Crystals that contain nitrogen and their computed band gap and mean nearest-neighbour distance

Calculations with WC in SIESTA supply the band gap and mean nearest-neighbour distance of 9 crystals that contain nitrogen, and the table collects the results. As a rule, band gaps obtained with WC come out smaller than measured values.

| crystal | structure | band gap (eV) | mean nearest-neighbour distance (Å) |
|---|---|---|---|
| LaSc3N | Pm-3m | 0.000 | 2.50 |
| CaMg2N2 | P-3m1 | 2.000 | 2.22 |
| HfCdN2 | I4_1/amd | 0.665 | 2.21 |
| YAl3N4 | Pm-3m | 1.386 | 2.18 |
| HfNb7N8 | P2/m | 0.000 | 2.17 |
| HfVCN | R3m | 0.000 | 2.15 |
| Sc5AlN6 | P-6m2 | 0.690 | 2.11 |
| TiWN | P3m1 | 0.000 | 2.08 |
| ZrSiN2O | Cc | 3.273 | 1.74 |

Knowing the band gap of a crystal in this table tells us little about its mean nearest-neighbour distance, since the two are not related in any evident way. A mean band gap of 0.222 eV is found for the 3 crystals that contain hafnium, against 1.225 eV for all the rest.